## Band gap, ionisation energy and electron affinity for a set of films with (11-20) faces that contain oxygen

The table lists the band gap, ionisation energy and electron affinity of 9 films with (11-20) faces that contain oxygen. All values were calculated with HSE06@PBE in GPAW 26.7.0. The crystal structures had been relaxed beforehand with PBE.

| crystal | crystal structure | film | band gap (eV) | ionisation energy (eV) | electron affinity (eV) |
|---|---|---|---|---|---|
| MgZnCdO3(11-20) | P3m1 | 8.4 Å | 2.57 | 6.8 | 4.23 |
| Cs6IClO2(11-20) | P-6m2 | 8.1 Å | 2.75 | 3.8 | 1.01 |
| Ba2SO(11-20) | P3m1 | 6.9 Å | 3.00 | 4.6 | 1.56 |
| Mg2ZnCdO4(11-20) | P3m1 | 5.1 Å | 3.09 | 6.8 | 3.76 |
| AlInO3(11-20) | R3c | 10.4 Å | 3.21 | 7.9 | 4.65 |
| LiAlO2(11-20) | R-3m | 5.7 Å | 5.17 | 7.3 | 2.17 |
| MgZrO3(11-20) | R3c | 8.0 Å | 5.27 | 7.8 | 2.52 |
| MgSiO3(11-20) | R-3 | 9.6 Å | 5.28 | 8.1 | 2.78 |
| KCaCO3F(11-20) | P-6m2 | 7.7 Å | 5.49 | 7.1 | 1.59 |

Where the band gap is larger, the ionisation energy is usually higher too. For KCaCO3F(11-20) and AlInO3(11-20) the order is not as expected. KCaCO3F(11-20) has a larger band gap (5.49 eV against 3.21 eV) and a lower ionisation energy (7.1 eV against 7.9 eV).